### Calculated effective electron mass, minimum direct gap and density for crystals that contain phosphorus

This table holds calculated values of effective electron mass, minimum direct gap and density for 15 crystals that contain phosphorus. The calculations used r2SCAN and were run in VASP.

```
crystal    structure  electron mass (mₑ)  minimum direct gap (eV)  density (g/cm³)
NaPCO            R3m               1.420                     3.41            1.683
KMg4As2P      P4/mmm               0.404                     1.74            2.667
B3P2N           Imm2               0.357                     1.39            3.119
AlB2PN2        I-4m2               0.356                     1.60            3.184
B3PN2           Imm2               0.329                     1.04            3.276
Al5In3P8        P3m1               0.366                     1.80            3.377
Al5As4P          R3m               0.320                     2.59            3.456
AlB2SbP2        P3m1               0.362                     0.78            3.825
Ga4AsP3        I-42m               0.358                     1.83            4.456
AlInSbP        P-4m2               0.097                     0.53            4.479
GaIn2SbP2       P3m1               0.055                     0.41            5.004
In3SbP2         Imm2               0.039                     0.32            5.117
HgP4        P4_12_12               0.248                     0.73            5.135
Ga7As6P          R3m               0.066                     1.07            5.135
In4SbAsP2      I-42m               0.029                     0.32            5.207
```

In most pairs of crystals, the one with the higher density has the smaller effective electron mass. Al5In3P8 and B3P2N go against this tendency. Al5In3P8 has the higher density (3.377 g/cm³ against 3.119 g/cm³), yet its effective electron mass, 0.366 mₑ, is larger than that of B3P2N, 0.357 mₑ.